The following entries cover 14 crystals that contain boron. Their minimum direct gaps are calculated values, obtained with HSE06@PBE in GPAW. The geometries were taken from an earlier relaxation with rVV10. Mean atomic masses are derived from the formulae, not from the calculations.

```
crystal    structure  mean atomic mass (u)  minimum direct gap (eV)
AlB3As4         Amm2                 44.89                     1.17
InBN2           Pmma                 38.41                     1.29
AlB3P4          Amm2                 22.91                     1.30
B6SbN5           R32                 21.39                     1.65
AlGaB2As4       Pmm2                 52.25                     1.78
Al2B2AsN3       Pmm2                 24.07                     2.04
AgBP2S6           C2                 37.30                     2.07
B6PN5            R32                 13.82                     2.82
AlBN2          P-6m2                 16.45                     3.86
AlBN2           Pmma                 16.45                     4.02
AlGa2B2N5       Imm2                 25.81                     4.18
AlB3N4          Amm2                 14.43                     4.37
BN          P6_3/mmc                 12.41                     4.92
BN             P-6m2                 12.41                     5.80
```

There is a general tendency for the mean atomic mass to be lower in crystals with a larger minimum direct gap. Compared with AlB3P4, AgBP2S6 has the larger minimum direct gap (2.07 eV against 1.30 eV) and yet the higher mean atomic mass (37.30 u against 22.91 u). Another exception concerns AlGa2B2N5 and B6SbN5. Of the two, AlGa2B2N5 has the larger minimum direct gap, 4.18 eV as opposed to 1.65 eV, whereas its mean atomic mass is higher: 25.81 u for AlGa2B2N5 and 21.39 u for B6SbN5.